Comparing crystals of space group I4_1/a by formation energy, lattice parameter c, elastic constant C33 and mean nearest-neighbour distance

The table brings together 8 crystals of space group I4_1/a and their formation energy, lattice parameter c, elastic constant C33 and mean nearest-neighbour distance, every figure the result of a calculation with SevenNet-l3i5, run in SevenNet.

| crystal | formation energy (eV/atom) | c (Å) | C33 (GPa) | mean nearest-neighbour distance (Å) |
|---|---|---|---|---|
| NbAlO4 | -2.6590 | 10.41 | 243 | 1.835 |
| CaTeO4 | -1.7299 | 11.54 | 104 | 1.959 |
| AgReO4 | -1.2457 | 11.56 | 50 | 1.888 |
| NaReO4 | -1.8076 | 11.85 | 38 | 1.893 |
| HfGeS4 | -0.7598 | 13.17 | 129 | 2.357 |
| KBrO4 | -0.3941 | 13.24 | 21 | 1.859 |
| HfGeSe4 | -0.6468 | 13.86 | 106 | 2.568 |
| BiAsS4 | -0.0127 | 15.10 | 61 | 2.343 |

BiAsS4 has the highest formation energy in the table, -0.0127 eV/atom, and NbAlO4 the lowest formation energy, -2.6590 eV/atom. As a loose trend, the formation energy is higher in those crystals whose lattice parameter c is larger.

The trend is not without exceptions. The lattice parameter c of NaReO4 is larger than that of CaTeO4, 11.85 Å compared with 11.54 Å, but the formation energy of NaReO4 is lower: -1.8076 eV/atom against -1.7299 eV/atom. If the table is split in two, the 5 crystals that contain oxygen average -1.5673 eV/atom in formation energy, while the remaining ones average -0.4731 eV/atom.